This table gives 8 crystals of space group I4/mmm that contain bismuth and their volume per atom and band gap. All values come from PBE+D3(BJ) calculations run in CP2K.

| crystal | volume per atom (Å³) | band gap (eV) |
|---|---|---|
| Sr2Bi | 38.45 | 0.00 |
| CuBi2O4 | 14.11 | 0.00 |
| Ba2Bi | 44.27 | 0.00 |
| Bi2TeO2 | 20.43 | 0.00 |
| Ba8Bi4H2O | 35.68 | 0.54 |
| Ca4Bi2O | 26.28 | 0.72 |
| Bi2SO2 | 17.90 | 0.74 |
| Ca4BiI5 | 41.23 | 1.82 |

In this table, the band gap and the volume per atom show no clear relation. Band gaps calculated with PBE+D3(BJ) are usually smaller than measured ones.